For 10 crystals of space group Pm, the lattice parameter a and minimum direct gap were calculated with r2SCAN+D3(BJ) using GPAW 26.7.0. The results are tabulated below. Mean atomic masses were taken from the chemical formulas, not from the calculations.

| crystal | a (Å) | mean atomic mass (u) | minimum direct gap (eV) |
|---|---|---|---|
| MgSnO2 | 4.96 | 44 | 1.944 |
| W3MoSeS7 | 6.49 | 79 | 1.696 |
| Mo2SeS3 | 5.55 | 61 | 1.610 |
| Al2Ga6Te3Se3S2 | 6.63 | 72 | 1.333 |
| ZrSeS2 | 5.24 | 59 | 1.256 |
| WTeSe | 5.89 | 130 | 1.124 |
| AlGaIn2N4 | 5.47 | 48 | 1.077 |
| ZrPtSe2S2 | 5.93 | 85 | 0.896 |
| GeSnSe2S2 | 6.02 | 69 | 0.714 |
| GaIn3TeSe3 | 6.96 | 97 | 0.673 |

Crystals with a higher mean atomic mass mostly had a larger lattice parameter a as well. WTeSe and Al2Ga6Te3Se3S2 went against this tendency. WTeSe had the higher mean atomic mass (130 u against 72 u), yet its lattice parameter a (5.89 Å) was smaller than that of Al2Ga6Te3Se3S2 (6.63 Å).

Of all entries, GaIn3TeSe3 gave the largest lattice parameter a (6.96 Å) and MgSnO2 the smallest (4.96 Å). The mean lattice parameter a was 6.49 Å for the 3 crystals that contain tellurium and 5.67 Å for all other entries.